### Calculated formation energy and mean nearest-neighbour distance for crystals that contain cobalt

I ran r2SCAN calculations in VASP 6.6.1 for 14 crystals that contain cobalt. The table gives their formation energy and mean nearest-neighbour distance. The mean atomic mass is not a result of the calculations. It follows from the formula.

```
crystal             formation energy (eV/atom)  mean nearest-neighbour distance (Å)  mean atomic mass (u)
CoPt7 (Fm-3m)                          -0.0866                                 2.76                 178.1
Ti3CoSi8 (Pm-3m)                       -0.1024                                 2.32                  35.6
Mn3CrCo4Ge4 (C2/m)                     -0.1742                                 2.45                  61.9
TiNbAl3Co3 (R-3m)                      -0.2089                                 2.63                  49.8
Co2Ni2SiGe3 (Pm)                       -0.2548                                 2.30                  60.2
CoNi2B3 (C2/m)                         -0.2656                                 1.93                  34.8
Co2Pd3Si10 (Immm)                      -0.2734                                 2.35                  47.9
CoNiPdSi6 (Imm2)                       -0.3281                                 2.33                  43.6
Co2PdRuSi8 (Pmmm)                      -0.3452                                 2.32                  45.8
CoNi7Si4Ge4 (Pm)                       -0.3600                                 2.29                  54.5
Co4NiSi10 (Immm)                       -0.4287                                 2.29                  38.4
CoPt2Si6 (P-3m1)                       -0.4346                                 2.36                  68.6
HfCoCu2Se4 (I-42m)                     -0.6223                                 2.43                  85.0
Al7Co4NiPt2 (Pm)                       -0.7309                                 2.48                  62.4
```

Crystals with a larger mean nearest-neighbour distance mostly have a higher mean atomic mass as well. It is a tendency, not a strict rule. TiNbAl3Co3 and CoPt2Si6 go against this. TiNbAl3Co3 has the larger mean nearest-neighbour distance, 2.63 Å against 2.36 Å. Yet its mean atomic mass is lower, 49.8 u against 68.6 u. The mean nearest-neighbour distance of CoPt7 is the largest here, 2.76 Å. The mean nearest-neighbour distance of CoNi2B3 is the smallest, 1.93 Å.